This table contains 12 crystals that contain sulfur with their minimum direct gap and formation energy, calculated with PBE in Quantum ESPRESSO 7.5. The mean atomic mass is not a calculated result. It follows from the chemical formula.

```json
[
  {"crystal": "CaPbS2", "structure": "P4/mmm", "mean atomic mass (u)": 77.85, "minimum direct gap (eV)": 0.775, "formation energy (eV/atom)": -1.35},
  {"crystal": "NaBS2", "structure": "R3m", "mean atomic mass (u)": 24.48, "minimum direct gap (eV)": 0.577, "formation energy (eV/atom)": -0.31},
  {"crystal": "Mg2Zn4SeS5", "structure": "P3m1", "mean atomic mass (u)": 45.78, "minimum direct gap (eV)": 1.776, "formation energy (eV/atom)": -0.97},
  {"crystal": "Sn4PbTe4S", "structure": "R3m", "mean atomic mass (u)": 122.45, "minimum direct gap (eV)": 0.239, "formation energy (eV/atom)": -0.33},
  {"crystal": "SnPS3", "structure": "P2_1/c", "mean atomic mass (u)": 49.17, "minimum direct gap (eV)": 1.891, "formation energy (eV/atom)": -0.36},
  {"crystal": "MgPbS2", "structure": "R3m", "mean atomic mass (u)": 73.91, "minimum direct gap (eV)": 1.417, "formation energy (eV/atom)": -0.87},
  {"crystal": "ZrHfGe2S8", "structure": "P2", "mean atomic mass (u)": 55.95, "minimum direct gap (eV)": 1.159, "formation energy (eV/atom)": -0.75},
  {"crystal": "GeSn4Te4S", "structure": "R3m", "mean atomic mass (u)": 108.99, "minimum direct gap (eV)": 0.352, "formation energy (eV/atom)": -0.26},
  {"crystal": "HgPb2S3", "structure": "P-3m1", "mean atomic mass (u)": 118.53, "minimum direct gap (eV)": 0.538, "formation energy (eV/atom)": -0.35},
  {"crystal": "Cs2Zn3SN2", "structure": "P6/mmm", "mean atomic mass (u)": 65.25, "minimum direct gap (eV)": 0.283, "formation energy (eV/atom)": -0.14},
  {"crystal": "Zr3HfS8", "structure": "P-43m", "mean atomic mass (u)": 59.05, "minimum direct gap (eV)": 0.965, "formation energy (eV/atom)": -1.36},
  {"crystal": "MgZn2S3", "structure": "P3m1", "mean atomic mass (u)": 41.87, "minimum direct gap (eV)": 2.232, "formation energy (eV/atom)": -1.02}
]
```

Minimum direct gap and mean atomic mass tend to move in opposite directions across the table. The tendency does not hold for MgPbS2 compared with NaBS2. Although MgPbS2 has the larger minimum direct gap (1.417 eV, against 0.577 eV for NaBS2), its mean atomic mass of 73.91 u is higher than the 24.48 u of NaBS2. The largest minimum direct gap in the table is that of MgZn2S3 (2.232 eV), the smallest that of Sn4PbTe4S (0.239 eV). Crystals that contain magnesium (3 entries) have a mean minimum direct gap of 1.808 eV, the others one of 0.753 eV.